For 10 point defects in crystals that contain sulfur, we calculated the maximum gap near the Fermi level and defect formation energy. The calculations used r2SCAN+rVV10 and were carried out in VASP 6.6.1.

```
crystal,crystal structure,defect,max. gap near the Fermi level (eV),defect formation energy (eV)
Mn2Ga2S5,P-3m1,"H interstitial, cell of 37 atoms",0.264,1.2
Mo2SBr2,Cmcm,"Mo interstitial, cell of 31 atoms",0.647,3.6
CdSn5S6,Pm,"Sn vacancy (site 4 of 5), cell of 23 atoms",0.465,1.4
Ge2Sn2Se3S,Pm,"Ge vacancy (site 2 of 4), cell of 31 atoms",0.966,1.4
PtSn2Se3S3,Cm,"Se vacancy (site 1 of 3), cell of 35 atoms",0.626,1.9
MoS2,P6_3/mmc,"Cu interstitial, cell of 25 atoms",0.716,1.3
GeSb2S4,R3m,"O interstitial, cell of 29 atoms",0.616,-1.5
MgSnTeS,R3m,"S-on-Te antisite, cell of 28 atoms",0.426,-0.7
GeSnSeS,Pm,"S vacancy (next to 2 Ge and 1 Sn), cell of 31 atoms",0.594,2.5
W2Te2SeS,P3m1,"Te vacancy (site 2 of 2), cell of 23 atoms",0.292,2.0
```

Sorting the crystals by defect formation energy does not sort them by maximum gap near the Fermi level in any recognisable way. At the top of the maximum gap near the Fermi level scale sits the Ge vacancy in Ge2Sn2Se3S, with 0.966 eV. At the bottom sits the H interstitial in Mn2Ga2S5, with 0.264 eV. On average, the maximum gap near the Fermi level is 0.725 eV for the 3 crystals that contain germanium. For the rest, it is 0.491 eV. These are neutral defects. The energies take the pure elements as the source and sink of atoms.